### Point defects in crystals that contain iodine, calculated maximum atomic spin moment and gap between filled and empty levels

This table holds calculated maximum atomic spin moment and gap between filled and empty levels for 15 point defects in crystals that contain iodine. The method was PBEsol, and the program was VASP 6.6.1.

| crystal | crystal structure | defect | max. spin moment of an atom (μB) | gap between filled and empty levels (eV) |
|---|---|---|---|---|
| Na3Li3I2Cl4 | P2/m | Cl vacancy (site 2 of 2), cell of 23 atoms | 0.024 | 0.04 |
| SrLi4Se2I2 | P4/mmm | I vacancy (4-fold site), cell of 35 atoms | 0.028 | 0.29 |
| CsIO3 | R3m | 25% Si, −1.6% biaxial strain in the (0001) plane | 0.134 | 0.00 |
| GaCuI4 | I-4 | Ga vacancy, cell of 29 atoms | 0.136 | 0.00 |
| Sb2S2IBr | – | 25% Se, sheet | 0.177 | 0.03 |
| Cs2ZrI6 | Fm-3m | 12.5% Ba | 0.223 | 0.00 |
| Na3LiI4 | P-43m | Cd-doped, cell of 32 atoms | 0.271 | 0.21 |
| CsRbAg4I6 | Amm2 | 8.33% Te | 0.343 | 0.27 |
| Cs2IBr | I4/mmm | Te-doped, −0.8% biaxial strain in the (001) plane, cell of 32 atoms | 0.389 | 0.00 |
| NaI | rock salt | 25% Te | 0.391 | 0.00 |
| LiI | wurtzite | S-doped, cell of 36 atoms | 0.393 | 0.20 |
| BaIF | P4/nmm | 25% O | 0.405 | 0.00 |
| KI | Immm | 25% Te, −2.25% biaxial strain in the (110) plane | 0.415 | 0.00 |
| LiIO3 | P6_3 | 5.56% N | 0.534 | 0.44 |
| Mg2AlIN2 | I-4m2 | Co-doped, cell of 30 atoms | 2.292 | 0.39 |

No clear trend links the gap between filled and empty levels to the maximum atomic spin moment here. Among the 5 crystals that contain lithium, the mean gap between filled and empty levels is 0.24 eV. Among the others it is 0.07 eV. Maximum atomic spin moment: 0.391 μB for NaI with 25% Te, 0.393 μB for S-doped LiI. Gap between filled and empty levels: 0.00 eV and 0.20 eV. Close in the first, clearly apart in the second.